### Lattice parameter b, Poisson's ratio, maximum zone-centre phonon frequency without LO shift and shear modulus of crystals of space group Ama2 that contain tin: Calculated Values

This table covers 7 crystals of space group Ama2 that contain tin. Their lattice parameter b, Poisson's ratio, maximum zone-centre phonon frequency without LO shift and shear modulus come from SevenNet-l3i5 calculations run in SevenNet.

| crystal | b (Å) | Poisson's ratio | max. phonon at Γ, no LO shift (cm⁻¹) | shear modulus (GPa) |
|---|---|---|---|---|
| AuPd2Sn | 10.296 | 0.44 | 157.3 | 16.3 |
| Ni2AuSn | 9.970 | 0.41 | 193.8 | 22.9 |
| Mn2FeSn | 9.428 | 0.31 | 260.9 | 57.6 |
| CdCu2SnTe4 | 8.859 | 0.35 | 168.7 | 14.1 |
| Ag2HgSnS4 | 8.438 | 0.38 | 323.5 | 13.3 |
| CdAg2SnS4 | 8.395 | 0.38 | 326.6 | 13.2 |
| MgAg2SnS4 | 8.302 | 0.37 | 336.3 | 14.0 |

In most pairs, the crystal with the higher maximum zone-centre phonon frequency without LO shift has the smaller lattice parameter b. Ni2AuSn and CdCu2SnTe4 run against this tendency: Ni2AuSn has the higher maximum zone-centre phonon frequency without LO shift (193.8 cm⁻¹ against 168.7 cm⁻¹), yet its lattice parameter b is larger, 9.970 Å against 8.859 Å. The maximum zone-centre phonon frequency without LO shift ranges from 157.3 cm⁻¹ for AuPd2Sn to 336.3 cm⁻¹ for MgAg2SnS4.